### Calculated surface energy, density of states near the Fermi level and work function of films with (110) faces

Below are 8 films with (110) faces with their surface energy, density of states near the Fermi level and work function. I computed every value in VASP at the PBEsol level.

| crystal | crystal structure | film | surface energy (J/m²) | DOS within 0.2 eV of the Fermi level (states/eV per atom) | work function (eV) |
|---|---|---|---|---|---|
| In(110) | I4/mmm | 13.5 Å | 0.4 | 0.51 | 3.96 |
| LiZn(110) | CsCl type | 17.2 Å | 0.7 | 0.34 | 3.42 |
| Li2InAg(110) | F-43m | 6.9 Å | 0.9 | 0.44 | 3.81 |
| HgRu2Si(110) | P4/mmm | 6.2 Å | 1.7 | 1.09 | 4.82 |
| HfTiSi2Ge2(110) | F222 | 8.6 Å | 2.1 | 0.62 | 4.16 |
| Nb2Cr2CN(110) | P4mm | 4.3 Å | 2.2 | 0.61 | 4.05 |
| CoNi(110) | P4/mmm | 3.5 Å | 2.7 | 1.57 | 4.91 |
| Nb3Mo4(110) | C2/m | 13.1 Å | 3.1 | 0.75 | 4.36 |

The density of states near the Fermi level is highest for CoNi(110), at 1.57 states/eV per atom, and lowest for LiZn(110), at 0.34 states/eV per atom. If I rank the crystals by density of states near the Fermi level and then by work function, I get the same ranking both times.